Using GPAW with r2SCAN, we calculated the band gap and lattice parameter a for 6 crystals of space group P4/mmm that contain oxygen. The table shows what came out. Note for the mean atomic mass: it comes from the formula alone, not from the calculations.

| crystal | band gap (eV) | a (Å) | mean atomic mass (u) |
|---|---|---|---|
| LaNbPb2O6 | 0.000 | 4.352 | 74 |
| HfSnO4 | 1.484 | 3.581 | 60 |
| HfGeO4 | 0.000 | 3.480 | 53 |
| HfTiO4 | 1.720 | 3.493 | 48 |
| HfSiO4 | 0.546 | 3.408 | 45 |
| SrHfAl2O6 | 2.574 | 3.685 | 42 |

The series HfSiO4 0.546 eV, HfGeO4 0.000 eV, HfSnO4 1.484 eV swaps one element for the next one down its group, and the band gap goes up at some steps and down at others. Crystals with a higher mean atomic mass mostly have a smaller band gap. HfSnO4 and HfGeO4 go against this. Although HfSnO4 has the higher mean atomic mass of the two, 60 u against 53 u, its band gap is larger, 1.484 eV against 0.000 eV.